## Table of minimum direct gap and electron affinity for films with (001) faces

For 9 films with (001) faces, the minimum direct gap and electron affinity were calculated at the MS2 level using VASP 6.6.1. The results are collected in the following table. Structural relaxation was carried out separately, with PBEsol, prior to these calculations.

| crystal | crystal structure | film | minimum direct gap (eV) | electron affinity (eV) |
|---|---|---|---|---|
| Na2Li3F5(001) | – | 10 Å, Na at the surface | 5.942 | 0.57 |
| SiO2(001) | P4_32_12 | 9.1 Å | 3.578 | 4.49 |
| MgS(001) | rock salt | 10.4 Å | 3.940 | 2.31 |
| HfTiO4(001) | P2_1 | 10.1 Å | 2.945 | 1.61 |
| ZnO(001) | rock salt | 10.7 Å | 2.358 | 4.32 |
| SnF2(001) | P4_12_12 | 12.4 Å | 4.130 | 2.38 |
| MgTa2O6(001) | P4_2/mnm | 18.4 Å | 2.901 | 4.75 |
| RbCl(001) | rock salt | 16.4 Å | 5.429 | 0.81 |
| RbTcO4(001) | I4_1/a | 13.1 Å | 3.780 | 3.87 |

- At one end of the minimum direct gap range stands Na2Li3F5(001) with 5.942 eV. At the other end stands ZnO(001) with 2.358 eV.
- The electron affinity and the minimum direct gap tend to run in opposite directions: where the electron affinity is larger, the minimum direct gap is usually smaller.
- Compare SnF2(001) and HfTiO4(001): the electron affinity is 2.38 eV for SnF2(001) and 1.61 eV for HfTiO4(001), so SnF2(001) has the larger electron affinity. Its minimum direct gap, however, is larger: 4.130 eV against 2.945 eV.